I ran r2SCAN calculations in the unnamed plane-wave code for 12 films with (010) faces that contain oxygen, and the table below gives the electron affinity and mean nearest-neighbour distance that came out of them.

```
crystal         crystal structure    film  electron affinity (eV)  mean nearest-neighbour distance (Å)
Ba3IrO6(010)                 C2/m   6.0 Å                    2.71                               2.1162
TaVO5(010)                 P2_1/m   9.3 Å                    5.16                               1.7749
TiRuO4(010)                  Cmmm   6.6 Å                    5.71                               1.8773
LaInCu2O4(010)               C2/m   3.6 Å                    2.91                               1.8840
MgZn2O3(010)                 Imm2  19.6 Å                    4.22                               1.9431
ZrO2(010)                  P2_1/c  13.1 Å                    1.24                               2.0483
V2Mn2O7(010)                 C2/m  12.8 Å                    4.54                               1.7759
PbO2(010)                    Pbcn  11.9 Å                    7.12                               2.1172
HfNbO4(010)                  Pmmn   7.2 Å                    3.01                               1.9978
NbGaO4(010)                  Cmmm  10.0 Å                    5.39                               1.9458
CrIn2TeO8(010)               Cmmm   3.4 Å                    6.10                               1.9660
ZnCdO2(010)                Pmn2_1   6.1 Å                    5.47                               1.9352
```

Sorting the table by mean nearest-neighbour distance does not bring the electron affinity into any recognisable order. The mean nearest-neighbour distance ranges from 1.7749 Å for TaVO5(010) up to 2.1172 Å for PbO2(010).